Calculated phonon-limited resistivity at 300 K, Fermi velocity, volume per atom and basal-plane Drude plasma energy (method PBEsol, code unnamed) are tabulated for 14 crystals of two elements.

| crystal | structure | resistivity from phonons at 300 K (μΩ cm) | mean Fermi velocity (×10⁵ m/s) | volume per atom (Å³) | basal-plane Drude plasma energy (eV) |
|---|---|---|---|---|---|
| TiAl | WC type | 49 | 2.9 | 16.22 | 5.14 |
| NbRh | NiAs type | 30 | 4.3 | 17.45 | 5.40 |
| ScS | NiAs type | 27 | 3.7 | 17.36 | 3.72 |
| CuW | P4/mmm | 12 | 5.0 | 13.57 | 8.18 |
| Cu2Ru | CdI2 type | 12 | 4.3 | 12.21 | 7.39 |
| Ta2W | P-3m1 | 11 | 4.8 | 16.87 | 7.26 |
| InAu3 | I4/mmm | 10 | 10.9 | 17.90 | 7.90 |
| SnAs | I4mm | 10 | 13.3 | 24.21 | 8.55 |
| Al2Pt | CdI2 type | 8 | 7.1 | 15.28 | 6.11 |
| IrW | P4/mmm | 7 | 8.0 | 14.72 | 7.65 |
| RhRu | R-3m | 6 | 6.3 | 13.41 | 9.57 |
| ZnPd | P4/mmm | 4 | 10.9 | 13.70 | 6.22 |
| Cu2Pt | CdI2 type | 3 | 8.4 | 12.82 | 7.67 |
| Cu2Pd | I4/mmm | 2 | 8.5 | 12.43 | 6.31 |

Across the table, the phonon-limited resistivity at 300 K largely falls as the Fermi velocity rises. SnAs has a higher Fermi velocity than Cu2Pt, 13.3 ×10⁵ m/s against 8.4 ×10⁵ m/s, but a higher phonon-limited resistivity at 300 K, 10 μΩ cm against 3 μΩ cm. This runs against the trend. The phonon-limited resistivity at 300 K ranges from 2 μΩ cm for Cu2Pd to 49 μΩ cm for TiAl.